I ran PBEsol calculations in the unnamed plane-wave code for 11 crystals of four elements. The table gives their transverse speed of sound, mean nearest-neighbour distance and elastic constant C12.

```
crystal      structure  transverse speed of sound (km/s)  mean nearest-neighbour distance (Å)  C12 (GPa)
TiMnIrGe         F-43m                              3.04                               2.5722      169.0
ZrTa3Al2C2        P3m1                              3.51                               2.3504      106.4
Zr3Al3PdRh2      P-62m                              2.60                               2.6499      102.5
ZrTaAlC         P6_3mc                              3.74                               2.3704       85.4
Zn3HgSeS3         P3m1                              2.19                               2.3626       51.9
BaIn2AuGe         I4mm                              1.73                               2.8225       44.5
Gd4BiSbN4       P4/mmm                              1.50                               2.5000       44.1
CdPb3Te2Se2        R3m                              1.59                               3.0238       38.6
In2CuSbSe2       I-4m2                              1.84                               2.5645       30.6
Li5ZrAs2N       P4/mmm                              3.60                               2.2397       28.3
Cs4HfGeCl12       R-3m                              1.28                               2.6542        7.2
```

Mean nearest-neighbour distance and transverse speed of sound mostly move in opposite directions. Where the mean nearest-neighbour distance is larger, the transverse speed of sound is usually lower. Zr3Al3PdRh2 is one case that doesn't fit. Its mean nearest-neighbour distance of 2.6499 Å is larger than the 2.5000 Å of Gd4BiSbN4. Its transverse speed of sound of 2.60 km/s is higher than the 1.50 km/s of Gd4BiSbN4. For mean nearest-neighbour distance, CdPb3Te2Se2 is at the top with 3.0238 Å. Li5ZrAs2N is at the bottom with 2.2397 Å. The mean nearest-neighbour distance hardly differs between ZrTaAlC and Zn3HgSeS3 (2.3704 Å and 2.3626 Å). The transverse speed of sound does: 3.74 km/s for ZrTaAlC, 2.19 km/s for Zn3HgSeS3.